Bulk modulus, formation energy and mean nearest-neighbour distance of crystals that contain cobalt

This table covers 18 crystals that contain cobalt. For each crystal it gives the bulk modulus, formation energy and mean nearest-neighbour distance. The values come from calculations with PET-OMat-S, run in UPET.

```
crystal      structure  bulk modulus (GPa)  formation energy (eV/atom)  mean nearest-neighbour distance (Å)
MnCoB2          P2_1/m                 258                     -0.4028                                1.966
Co3PdSi4            Pm                 175                     -0.5053                                2.300
VCo2MoSi2       Pmn2_1                 219                     -0.5482                                2.345
Nb2AlCoS2           Pm                 144                     -0.6065                                2.352
CoPdPt2Si4          Pm                 171                     -0.6119                                2.374
CoAgAs4         P2_1/c                  94                     -0.0143                                2.390
CoCu              Pmmn                 166                      0.1099                                2.456
MnFeCo6           Pmm2                  77                      0.0357                                2.461
MnCo3             Pmm2                 144                      0.0423                                2.462
TiNbCo4           R-3m                 194                     -0.2336                                2.475
Al2CoCu         Pmn2_1                 138                     -0.3216                                2.483
Co2Ni2Pt          R-3m                 194                      0.0397                                2.483
Co4Ni3W          P-4m2                 207                      0.0105                                2.498
Co3Ni3W2          Amm2                 256                     -0.0723                                2.513
MnCo2Ni4Ru        Pmm2                 173                      0.0451                                2.520
Al3CoRh4          P3m1                 176                     -0.4690                                2.538
CoIrW6            Pm-3                 280                      0.0843                                2.542
CoNi3Au2Sn2       Fmmm                 147                     -0.0534                                2.697
```

The highest bulk modulus belongs to CoIrW6. The lowest bulk modulus belongs to MnFeCo6. The bulk modulus does not follow the mean nearest-neighbour distance in any clear way here. The mean bulk modulus is 248 GPa for the 3 crystals that contain tungsten. It is 165 GPa for all other crystals. CoCu and MnFeCo6 have nearly the same mean nearest-neighbour distance, 2.456 Å and 2.461 Å. Their bulk modulus differs clearly, with 166 GPa against 77 GPa.